This table covers 16 crystals that contain gallium. Listed are longitudinal speed of sound and formation energy, calculated at the PET-MAD-S 1.6 level with UPET.

| crystal | longitudinal speed of sound (km/s) | formation energy (eV/atom) |
|---|---|---|
| AlGa3Bi3P (Cm) | 3.62 | −0.080 |
| Mg4Ga2Ag2Se7S (Pm) | 4.16 | −1.019 |
| GaIn4As2P3 (R3m) | 4.53 | −0.364 |
| ScGa5N6 (P3m1) | 7.17 | −0.848 |
| AlGa4As5 (I-4m2) | 4.88 | −0.478 |
| Ga5In3C6 (Pm) | 5.41 | 0.670 |
| Al2GaCd3Sb3Te3 (Cm) | 3.67 | −0.395 |
| Y2GaBAs4 (Pm) | 4.96 | −0.725 |
| NaLiGa2Te4 (P-42c) | 3.09 | −0.718 |
| Ga2In4As3P3 (Cm) | 4.61 | −0.386 |
| Ga3InCd2S8 (C2) | 4.06 | −0.827 |
| GaSb (wurtzite) | 4.08 | −0.225 |
| AlGa3Bi3P (Pmm2) | 3.69 | −0.088 |
| Ga2Pt (antifluorite) | 3.39 | −0.627 |
| AlGaW2B2 (Amm2) | 6.28 | −0.259 |
| AlGa3Sb4 (P-4m2) | 4.08 | −0.242 |

Knowing formation energy gives no clear indication of longitudinal speed of sound for these crystals. ScGa5N6 has the highest longitudinal speed of sound, 7.17 km/s, and NaLiGa2Te4 the lowest, 3.09 km/s. The formation energy of Y2GaBAs4 is −0.725 eV/atom, close to −0.718 eV/atom for NaLiGa2Te4. Their longitudinal speed of sound values, 4.96 km/s and 3.09 km/s, are clearly apart.